### Poisson's ratios of crystals that contain titanium

The calculations cover 15 crystals that contain titanium. They were run with PBEsol in the unnamed plane-wave code. The table collects the resulting Poisson's ratios. The mean atomic mass is not a calculated result. It follows directly from the formula.

| crystal | structure | Poisson's ratio | mean atomic mass (u) |
|---|---|---|---|
| HfTi4N4 | I4/m | 0.254 | 47 |
| TiTaNbAl5 | P4/mmm | 0.259 | 57 |
| TiAlCu2 | P4/mmm | 0.293 | 50 |
| SrTiNiAs2 | I-4m2 | 0.308 | 69 |
| Ti3TaGe2 | I4mm | 0.319 | 78 |
| TiMo6 | C2/m | 0.317 | 89 |
| TiTaRu2 | P4/mmm | 0.345 | 108 |
| TiAl3 | Pmm2 | 0.235 | 32 |
| TiAlIrRu | P4mm | 0.292 | 92 |
| HfTiGe2 | P-6m2 | 0.295 | 93 |
| TiVO4 | I-4m2 | 0.383 | 27 |
| HfTiPd6 | P4/mmm | 0.293 | 108 |
| TiAl2Ru | F-43m | 0.353 | 51 |
| Ti2NbRu3 | P4/mmm | 0.317 | 82 |
| Zr3TiRe8 | P3m1 | 0.377 | 151 |

The highest Poisson's ratio in the table is that of TiVO4. The lowest is that of TiAl3. The Poisson's ratio and the mean atomic mass show no clear relation in this table.